The table below gives the formation energy, density and effective hole mass of 11 crystals that contain arsenic, all calculated with PBE in CP2K 2026.2.

| crystal | structure | formation energy (eV/atom) | density (g/cm³) | hole mass (mₑ) |
|---|---|---|---|---|
| MgHfAs2 | I-42d | −0.49 | 5.18 | 1.3 |
| Tl3AsSe2S | Cm | −0.32 | 6.68 | 0.5 |
| Al7As3P4 | R3m | −0.60 | 2.89 | 0.3 |
| Al8As7P | Cm | −0.52 | 3.44 | 0.2 |
| ScAl2Ga3As6 | P3m1 | −0.47 | 4.24 | 0.2 |
| BAs | zinc blende | 0.00 | 5.08 | 0.2 |
| AlAs | zinc blende | −0.49 | 3.59 | 0.2 |
| AlBSbAs | R3m | 0.05 | 4.58 | 0.2 |
| Al4Ga3As3P4 | R3m | −0.52 | 3.57 | 0.2 |
| Al8Sb4As3P | I-4m2 | −0.32 | 3.76 | 0.2 |
| Al4Sb3As | R3m | −0.24 | 3.98 | 0.2 |

AlBSbAs has the highest formation energy in the table (0.05 eV/atom). The lowest formation energy belongs to Al7As3P4 (−0.60 eV/atom). As a tendency, a higher formation energy goes with a higher density. Al4Sb3As and MgHfAs2 go against this. The formation energy of Al4Sb3As is higher (−0.24 eV/atom against −0.49 eV/atom), but its density is lower (3.98 g/cm³ against 5.18 g/cm³). The 3 crystals that contain antimony have a mean formation energy of −0.17 eV/atom. For the others the mean is −0.43 eV/atom.